## Table of density, formation energy and mean nearest-neighbour distance for crystals that contain silicon

What follows is a table of density, formation energy and mean nearest-neighbour distance for 12 crystals that contain silicon, computed with MACE 0.3.16 at the MACE-MPA-0 level.

```
crystal                density (g/cm³)  formation energy (eV/atom)  mean nearest-neighbour distance (Å)
CoNiPdRuSi8 (Cm)                   5.3                       -0.34                               2.3411
EuSi2 (P4_132)                     5.2                       -0.41                               2.6279
SnGeSiC (R3m)                      5.1                        0.35                               2.0917
ZrTi2NbSi4 (Pm)                    5.2                       -0.75                               2.5092
SiGe4Sn (P3m1)                     4.9                        0.05                               2.4719
ZrHfSi2O8 (Imm2)                   6.0                       -3.02                               1.8221
FeSi (P6_3/mmc)                    4.7                        0.22                               2.2356
Co2Ni2Si3Ge (Pm)                   6.7                       -0.45                               2.2908
Si3Ge4Sn (I2_12_12_1)              4.4                        0.06                               2.4481
CdCu2SiSe4 (Pmn2_1)                5.2                       -0.39                               2.3988
TaPt7Si8 (Pm)                     12.0                       -0.63                               2.4480
SiGeSn2Se8 (Cmm2)                  5.2                       -0.07                               2.5408
```

The formation energy is highest for SnGeSiC, with 0.35 eV/atom, and lowest for ZrHfSi2O8, with -3.02 eV/atom. Looking at the density and the formation energy side by side, one tends to fall as the other rises: a higher density mostly comes with a lower formation energy.

An example that runs the other way is CoNiPdRuSi8, whose density of 5.3 g/cm³ is higher than the 5.2 g/cm³ of ZrTi2NbSi4, while its formation energy, -0.34 eV/atom, is higher than the -0.75 eV/atom found for ZrTi2NbSi4. The crystals SnGeSiC and Si3Ge4Sn likewise depart from the tendency. Although SnGeSiC has the higher density of the two, 5.1 g/cm³ against 4.4 g/cm³ for Si3Ge4Sn, it shows the higher formation energy, 0.35 eV/atom against 0.06 eV/atom. For the 4 crystals that contain tin, the mean formation energy comes to 0.10 eV/atom, against -0.72 eV/atom for the other entries.

The calculations say nothing about whether each of these crystals can be made, and a number of them exist only on paper.